Here are 14 point defects in crystals that contain manganese with their density of states near the Fermi level, defect formation energy and maximum atomic spin moment. The values were calculated with PBEsol, using VASP.

\begin{tabular}{lrrrrr}
\hline
crystal & crystal structure & defect & DOS within 0.4 eV of the Fermi level (states/eV per atom) & defect formation energy (eV) & max. spin moment of an atom (μB) \\
\hline
Mn3Ga & I4/mmm & Mn vacancy (site 1 of 2), cell of 31 atoms & 0.902 & 1.6 & 2.8 \\
Sc2MnPt9 & P4/mmm & N interstitial, cell of 25 atoms & 0.625 & 2.2 & 3.7 \\
Mg3MnZn2O6 & P3m1 & Mg-on-Zn antisite (site 2 of 2), cell of 36 atoms & 0.041 & -2.5 & 4.3 \\
MnGa4 & Im-3m & Mn-on-Ga antisite, cell of 30 atoms & 0.410 & 2.4 & 3.1 \\
CaMg14Mn & Amm2 & C interstitial, cell of 33 atoms & 0.504 & 0.5 & 3.7 \\
VMnO4 & Cmmm & Mn-on-V antisite, cell of 24 atoms & 0.415 & 2.4 & 2.6 \\
MnSe2 & Pa-3 & Mn vacancy, cell of 23 atoms & 0.666 & 1.1 & 1.4 \\
V2MnFe & P4/mmm & Mn vacancy, cell of 31 atoms & 0.912 & 2.1 & 0.7 \\
MnFe & CsCl type & Fe-on-Mn antisite, cell of 32 atoms & 1.307 & 0.1 & 2.1 \\
MnCuSb & I-4m2 & Mn-on-Sb antisite, cell of 24 atoms & 0.476 & 2.1 & 3.8 \\
Mn2Fe2Co & I4mm & Mn vacancy (next to 4 Co and 4 Fe), cell of 24 atoms & 1.238 & 2.2 & 2.4 \\
BaMn2As2 & I4/mmm & Ba vacancy, cell of 24 atoms & 0.465 & 3.2 & 3.1 \\
Mn2SO & R-3m & O vacancy, cell of 27 atoms & 0.608 & 3.4 & 3.8 \\
ZrMn2 & cubic Laves & Zr-on-Mn antisite, cell of 24 atoms & 1.220 & 1.0 & 0.8 \\
\hline
\end{tabular}

The density of states near the Fermi level is highest for the Fe-on-Mn antisite in MnFe (1.307 states/eV per atom) and lowest for the Mg-on-Zn antisite in Mg3MnZn2O6 (0.041 states/eV per atom). As a rough guide, the crystals whose density of states near the Fermi level is higher are mostly the ones whose maximum atomic spin moment is smaller. The tendency does not hold for the N interstitial in Sc2MnPt9 and the Mn-on-V antisite in VMnO4. Although the N interstitial in Sc2MnPt9 has a higher density of states near the Fermi level (0.625 states/eV per atom against 0.415 states/eV per atom), its maximum atomic spin moment (3.7 μB) is larger than that of the Mn-on-V antisite in VMnO4 (2.6 μB). Among the 3 crystals that contain iron, the density of states near the Fermi level averages 1.152 states/eV per atom, while the other crystals average 0.576 states/eV per atom.